**Minimum optical phonon frequency, maximum zone-centre phonon frequency without LO shift and shear modulus across crystals of space group P-3m1**

We calculate the minimum optical phonon frequency, maximum zone-centre phonon frequency without LO shift and shear modulus of 12 crystals of space group P-3m1 with PBEsol in VASP 6.6.1 and collect the values in the table below. The formula alone fixes the mean atomic mass, so it is not a calculated result.

```
crystal    min. optical phonon at Γ (cm⁻¹)  mean atomic mass (u)  max. phonon at Γ, no LO shift (cm⁻¹)  shear modulus (GPa)
TiMoN2                              233.61                  43.0                                622.68                229.7
Sc3C2Br                              82.11                  39.8                                604.02                 71.4
LuYO3                                68.39                  62.4                                557.67                 52.1
SrMg2As2                            106.35                  57.2                                266.27                 37.5
NiPdBi2                              94.93                 145.8                                204.21                 34.5
ZnCoTe2                             100.21                  94.9                                202.68                 31.4
AlIn2SbP2                            66.55                  73.4                                274.98                 29.2
Ba2MgS3                              65.57                  65.9                                290.47                 22.5
Ag2PbS2                              51.40                  97.4                                249.27                 21.6
AlInCu2S4                            17.63                  49.6                                456.81                 17.4
SrCd2Bi2                             32.31                 146.1                                118.30                 12.1
Cs3P2Cl9                             42.71                  55.7                                387.68                  8.0
```

- Cs3P2Cl9 shows the lowest shear modulus, 8.0 GPa, and TiMoN2 the highest, 229.7 GPa.
- In most pairs of crystals, the one with the higher minimum optical phonon frequency also has the higher shear modulus.
- ZnCoTe2 and LuYO3 go against this tendency: ZnCoTe2 has the higher minimum optical phonon frequency (100.21 cm⁻¹ against 68.39 cm⁻¹), yet its shear modulus is lower (31.4 GPa against 52.1 GPa).